### Crystals that contain selenium: minimum optical phonon frequency and mean nearest-neighbour distance

The table holds calculated minimum optical phonon frequency and mean nearest-neighbour distance for 10 crystals that contain selenium. The method was rev-vdW-DF2, and the program was CP2K.

| crystal | min. optical phonon at Γ (cm⁻¹) | mean nearest-neighbour distance (Å) |
|---|---|---|
| SiSe2 (Ibam) | 54.2 | 2.31 |
| ReSeS (R3m) | 155.3 | 2.45 |
| LiInSeS (I2_12_12_1) | 71.1 | 2.48 |
| MoSeS (P-6m2) | 24.9 | 2.48 |
| TaSeS (P-6m2) | 11.2 | 2.54 |
| ZrSeS (P3m1) | 112.9 | 2.62 |
| WTeSe (P-6m2) | 12.2 | 2.64 |
| HgCdSe2 (P3m1) | 23.9 | 2.69 |
| SnSe (Cmcm) | -50.0 | 2.76 |
| Ge2SeS (R-3m) | -107.6 | 2.78 |

There is a trend. A larger mean nearest-neighbour distance tends to go with a lower minimum optical phonon frequency. Not every pair follows the trend. Take ZrSeS and MoSeS, with a mean nearest-neighbour distance of 2.62 Å and 2.48 Å. The minimum optical phonon frequency values are 112.9 cm⁻¹ and 24.9 cm⁻¹. So the minimum optical phonon frequency of ZrSeS is higher, against the trend. The mean nearest-neighbour distance ranges from 2.31 Å for SiSe2 to 2.78 Å for Ge2SeS. A minus sign in the frequency column marks an imaginary frequency. The table contains at least one such entry. This tells us that the structure is not stable in this form.